Using Quantum ESPRESSO at the PBEsol level, we obtained the mean nearest-neighbour distance and work function of 10 films with (0001) faces, as listed below.

```
crystal        crystal structure                    film  mean nearest-neighbour distance (Å)  work function (eV)
CdAg3(0001)             P6_3/mmc                   7.1 Å                               2.8949               4.502
Zr6BCN2(0001)                  –  10 Å, B at the surface                               2.2264               5.017
Ge(0001)                P6_3/mmc                  17.4 Å                               2.8691               4.247
W2Mo5(0001)                 R-3m                  19.0 Å                               2.6382               4.051
La(0001)                P6_3/mmc                  20.6 Å                               3.5535               3.308
In(0001)                       –  8 Å, In at the surface                               3.2701               3.983
Zr3N2(0001)                 R-3c                   7.8 Å                               2.1365               4.428
Zr3CN(0001)                  R-3                  21.1 Å                               2.2253               4.665
Cu3Sn(0001)             P6_3/mmc                   8.5 Å                               2.5996               4.540
Rh2O3(0001)                 R-3c                   4.6 Å                               1.9172               4.880
```

Of all entries, La(0001) has the largest mean nearest-neighbour distance (3.5535 Å) and Rh2O3(0001) the smallest (1.9172 Å). Across the table, work function and mean nearest-neighbour distance broadly move in opposite directions. For CdAg3(0001) and W2Mo5(0001), the trend does not hold: the work function is 4.502 eV for CdAg3(0001) and 4.051 eV for W2Mo5(0001), whereas the mean nearest-neighbour distance is 2.8949 Å and 2.6382 Å, respectively, so the mean nearest-neighbour distance of CdAg3(0001) is larger.